### Density of states near the Fermi level and mean nearest-neighbour distance of crystals that contain tellurium

The entries in the table are the density of states near the Fermi level and mean nearest-neighbour distance of 9 crystals that contain tellurium, computed with PBE+D3(BJ) in VASP.

| crystal | structure | DOS within 0.2 eV of the Fermi level (states/eV per atom) | mean nearest-neighbour distance (Å) |
|---|---|---|---|
| La2TeI2 | R-3m | 0.5 | 3.1917 |
| In2Bi2Te3 | R-3m | 0.4 | 3.0002 |
| HfTe3 | P2_1/m | 0.3 | 2.9028 |
| VInTe4 | P-6m2 | 0.7 | 2.8502 |
| Tl2GePbTe2 | R3m | 0.2 | 2.8305 |
| In4Te3S3 | R3m | 0.3 | 2.7929 |
| NbWTe2Se2 | P3m1 | 0.6 | 2.6305 |
| ZrMoTeS3 | P3m1 | 0.6 | 2.5434 |
| Ga2TeSe | Cm | 0.0 | 2.5064 |

Between the mean nearest-neighbour distance and the density of states near the Fermi level there is no clear relation in this table. With 2.8502 Å and 2.8305 Å, VInTe4 and Tl2GePbTe2 are close in mean nearest-neighbour distance, yet their density of states near the Fermi level is 0.7 states/eV per atom and 0.2 states/eV per atom respectively.